The mean nearest-neighbour distance and density of states near the Fermi level of crystals that contain cadmium

The following table contains the mean nearest-neighbour distance and density of states near the Fermi level of 14 crystals that contain cadmium. None of the values are measured. They were obtained from calculations with rev-vdW-DF2 in VASP. Unlike the other columns, the mean atomic mass is not calculated but is fixed by the chemical formula.

| crystal | structure | mean nearest-neighbour distance (Å) | DOS within 0.2 eV of the Fermi level (states/eV per atom) | mean atomic mass (u) |
|---|---|---|---|---|
| LaCd | CsCl type | 3.3769 | 1.348 | 126 |
| Cd2SnTeSe2 | P3m1 | 2.9191 | 0.141 | 105 |
| Cd2TeSe | R-3m | 2.9121 | 0.344 | 108 |
| Cd2TeSe | P4/nmm | 2.8422 | 0.354 | 108 |
| CdPbSe2 | Cm | 2.7950 | 0.098 | 119 |
| CdSnSe2 | P4/nmm | 2.7906 | 0.252 | 97 |
| Cd4Se3S | P4/mmm | 2.7783 | 0.263 | 90 |
| MgCdSe2 | P4mm | 2.6644 | 0.145 | 74 |
| CdSnS2 | P4/nmm | 2.6638 | 0.209 | 74 |
| CdSiS2 | P-6m2 | 2.3734 | 0.194 | 51 |
| ZnCdO2 | P4/nmm | 2.1380 | 0.180 | 52 |
| CdSiN2 | P-6m2 | 1.9618 | 0.527 | 42 |
| CdNiGe2O4 | Cm | 1.9503 | 0.287 | 48 |
| Ga2CdSiO6 | P-6m2 | 1.8826 | 0.069 | 38 |

As a rule, though not without exceptions, the crystals whose mean atomic mass is higher are also those whose mean nearest-neighbour distance is larger. Not every pair follows this rule. With 119 u against 105 u, CdPbSe2 has a higher mean atomic mass than Cd2SnTeSe2, but its mean nearest-neighbour distance is smaller: 2.7950 Å compared with 2.9191 Å. Of all the entries, Ga2CdSiO6 shows the smallest mean nearest-neighbour distance and LaCd the largest, with values of 1.8826 Å and 3.3769 Å respectively.